The table below holds the volume per atom, shear modulus, elastic constant C33 and density of 11 crystals that contain selenium. All values were calculated with LDA in VASP 6.6.1.

```
crystal,structure,volume per atom (Å³),shear modulus (GPa),C33 (GPa),density (g/cm³)
CsKMgSe2,P-4m2,32.1,9.7,50,3.7
BeCdSeS,P3m1,20.1,28.7,166,4.8
Zn2SeS,R3m,20.1,33.8,141,5.0
YInAg2Se4,I-4,27.4,7.2,73,5.6
Zn5TeSe4,R3m,22.7,29.4,122,5.6
Cd6TeSe3S2,P3m1,27.1,15.5,91,5.6
ZnSe,P4/nmm,20.9,19.9,24,5.7
SrNbSeO2,P4/mmm,16.7,59.6,220,5.8
Zn3Te2Se,P3m1,25.3,26.8,108,5.8
CdHgTeSe,P3m1,30.6,14.1,84,7.1
GaTlSe2,I4/mcm,24.3,18.6,100,7.4
```

As a tendency, crystals whose shear modulus is higher also have a higher elastic constant C33. The tendency does not hold for ZnSe and CdHgTeSe: the shear modulus of ZnSe is higher (19.9 GPa against 14.1 GPa), but its elastic constant C33, 24 GPa, is lower than that of CdHgTeSe, 84 GPa. The elastic constant C33 of SrNbSeO2, 220 GPa, is the highest in the table, and that of ZnSe, 24 GPa, is the lowest.

As LDA usually underestimates volumes slightly, the resulting densities are slightly too high. These calculations say nothing about whether all the crystals can be made. Some of them exist only on paper.